### Computed band gaps for crystals of space group Cmm2 that contain oxygen

For 8 crystals of space group Cmm2 that contain oxygen, the table gives the band gaps as calculated with TPSS in VASP. Prior to these calculations, the structures were relaxed with PBEsol. The mean atomic mass is not computed but derived from the chemical formula.

| crystal | band gap (eV) | mean atomic mass (u) |
|---|---|---|
| Zr2GeSnO8 | 2.7 | 41.8 |
| Si2GeSnO8 | 2.6 | 31.3 |
| Ti2GeSnO8 | 1.8 | 34.6 |
| Zr2SnPbO8 | 1.6 | 53.0 |
| ZrSn2PbO8 | 1.3 | 55.3 |
| Nb2GeSnO8 | 0.0 | 42.1 |
| WGe2SnO8 | 0.0 | 48.0 |
| WGe2PbO8 | 0.0 | 55.4 |

For ZrSn2PbO8 and WGe2PbO8, the mean atomic mass is almost the same (55.3 u, 55.4 u), while the band gap differs clearly (1.3 eV, 0.0 eV). The crystals with a higher mean atomic mass mostly have a smaller band gap. Compared with Nb2GeSnO8, Zr2SnPbO8 has the higher mean atomic mass (53.0 u against 42.1 u), yet its band gap is larger, at 1.6 eV against 0.0 eV. Averaged over the 3 crystals that contain zirconium, the band gap is 1.9 eV. The remaining crystals average 0.9 eV.